**Longitudinal speed of sound, mean nearest-neighbour distance and transverse speed of sound of crystals that contain tantalum**

For 16 crystals that contain tantalum we compute the longitudinal speed of sound, mean nearest-neighbour distance and transverse speed of sound with PET-OMAD-S, using UPET, and collect the results in the table below.

```
crystal      structure  longitudinal speed of sound (km/s)  mean nearest-neighbour distance (Å)  transverse speed of sound (km/s)
Ti2TaB6           R-3m                                 8.7                                1.956                             5.673
TiTaNbN3          Amm2                                 7.4                                2.172                             4.397
TaNb2CN2         P-6m2                                 7.1                                2.210                             4.089
TaVAl6            Cmmm                                 6.8                                2.665                             4.075
TaNbN2             P-6                                 6.7                                2.075                             3.810
Ta2NbN3            R32                                 6.7                                2.211                             3.906
TaNbCS            Imm2                                 6.5                                2.324                             3.754
TiTa3C4         P4/mmm                                 6.5                                2.168                             3.676
TaSiC2             R3m                                 6.4                                1.958                             3.342
Hf2TaC2N          P3m1                                 5.9                                2.232                             3.467
TaW7             Im-3m                                 4.7                                2.744                             2.416
TaCu2Ir         P4/mmm                                 4.6                                2.629                             2.158
TaNbSb4           P2/m                                 4.5                                2.839                             2.681
Ta12Si2GeSn       Fm-3                                 4.5                                2.623                             2.356
ZrTaCu2          P-6m2                                 3.9                                2.767                             1.268
TaNbBi2             Cm                                 3.7                                2.843                             1.826
```

The mean nearest-neighbour distance spans a range from 1.956 Å for Ti2TaB6 to 2.843 Å for TaNbBi2. As a rule, though not without exception, the crystals with the larger mean nearest-neighbour distance show the lower longitudinal speed of sound. TaVAl6 and TaSiC2 depart from the trend. With a mean nearest-neighbour distance of 2.665 Å, TaVAl6 exceeds TaSiC2 (1.958 Å), yet the longitudinal speed of sound of TaVAl6, 6.8 km/s, is higher than that of TaSiC2, 6.4 km/s. Ti2TaB6 and TaSiC2 have nearly the same mean nearest-neighbour distance, 1.956 Å and 1.958 Å, yet their longitudinal speed of sound differs clearly: 8.7 km/s against 6.4 km/s.